## Calculated maximum atomic spin moments of crystals that contain oxygen

r2SCAN calculations in VASP gave the maximum atomic spin moments listed here for 10 crystals that contain oxygen. The geometries come from an earlier relaxation with PBE+U. The mean atomic mass follows directly from the formula.

| crystal | structure | max. spin moment of an atom (μB) | mean atomic mass (u) |
|---|---|---|---|
| MnFe3GeO7 | P6_3 | 3.66 | 33.9 |
| Ba2NiOF5 | C2/c | 1.15 | 49.4 |
| Co6PtGe2O9 | R-3m | 2.61 | 46.6 |
| ScMn2O5 | Cmcm | 3.44 | 29.4 |
| Ga2Fe2Bi2O9 | Pbam | 4.14 | 54.2 |
| LaY3Mn4O12 | P-42m | 3.77 | 40.9 |
| Ba2SrMn3O9 | P6_3/mmc | 2.77 | 44.7 |
| YFe3B4O12 | R32 | 4.20 | 24.6 |
| ScNiBO4 | Pmc2_1 | 1.70 | 25.5 |
| Rb2NiAs2O7 | P2_12_12 | 1.70 | 41.0 |

At the extremes of maximum atomic spin moment stand YFe3B4O12 with 4.20 μB and Ba2NiOF5 with 1.15 μB. Here maximum atomic spin moment and mean atomic mass vary without a clear connection. Mean maximum atomic spin moment: 1.52 μB for the 3 crystals that contain nickel, 3.51 μB for the rest.

These calculations do not show whether all of these crystals can be made. Some exist only on paper.